## Table of formation energy and mean nearest-neighbour distance for crystals of three elements

This table gives formation energy and mean nearest-neighbour distance for 10 crystals of three elements. The values are not measured. They were calculated with PBE+D3(BJ), using VASP.

```
crystal,structure,formation energy (eV/atom),mean nearest-neighbour distance (Å)
WTeSe,P6_3mc,-0.2885,2.6041
LiH2N,Fddd,-0.5780,1.2805
TaNbS4,P-6m2,-1.1625,2.4664
PtMoS4,P-6m2,-0.3853,2.4186
Ta2Se3S,P3m1,-0.8772,2.5530
SnP2S6,R3,-0.3918,2.0941
CdPtF6,R-3m,-1.5516,2.0120
Sn2TeSe3,Pmn2_1,-0.1800,2.6923
Cd2Sb2Te5,P-3m1,-0.2034,3.0031
AlInO2,P4/mmm,-1.5306,2.0695
```

Crystals with a larger mean nearest-neighbour distance mostly have a higher formation energy as well. This is a tendency, not a strict rule. The tendency does not hold for TaNbS4 and LiH2N. For TaNbS4, the mean nearest-neighbour distance is 2.4664 Å and the formation energy is -1.1625 eV/atom. For LiH2N, they are 1.2805 Å and -0.5780 eV/atom. So TaNbS4 has the larger mean nearest-neighbour distance but the lower formation energy. SnP2S6 and AlInO2 have nearly the same mean nearest-neighbour distance (2.0941 Å and 2.0695 Å), but clearly different formation energies (-0.3918 eV/atom and -1.5306 eV/atom).